### Computed volume per atom and elastic constant C11 of crystals that contain lead

Below are 12 crystals that contain lead. Their volume per atom and elastic constant C11 come from PBE calculations carried out in CP2K.

```
crystal,structure,volume per atom (Å³),C11 (GPa)
Pb2TeSe,P-4m2,45.25,22.9
CdPbTe2,P3m1,42.30,35.4
CsInPb2F6,R3,23.05,40.1
GePb2C,P-4m2,25.91,60.5
SnPb4Te5,I4/mmm,35.04,71.2
Pb2SeS,R-3m,28.50,87.1
KLiPbN2,P-4m2,19.85,90.3
CdPtPb,P4/nmm,24.56,98.4
Si6SnPb,R3m,24.26,130.2
HfNiPb,half-Heusler,20.30,225.1
Ge2PbC3,P3m1,14.64,270.6
NbAlPb2O6,P4/mmm,12.69,303.2
```

Of all entries, NbAlPb2O6 has the highest elastic constant C11 (303.2 GPa) and Pb2TeSe has the lowest (22.9 GPa). A higher elastic constant C11 tends to go with a smaller volume per atom in this table.

For Pb2SeS and CsInPb2F6, the elastic constant C11 is 87.1 GPa and 40.1 GPa, and the volume per atom is 28.50 Å³ and 23.05 Å³. Here the crystal with the higher elastic constant C11 has the larger volume per atom, against the tendency. Si6SnPb and KLiPbN2 also do not follow the rule. Judged by elastic constant C11, Si6SnPb ranks above KLiPbN2 (130.2 GPa against 90.3 GPa), whereas its volume per atom is larger than that of KLiPbN2, at 24.26 Å³ compared with 19.85 Å³. Averaged over the 3 crystals that contain tellurium, the elastic constant C11 is 43.2 GPa. For the remaining crystals the mean is 145.1 GPa.

A slight overestimate of volume is typical of PBE, so its densities come out slightly too low.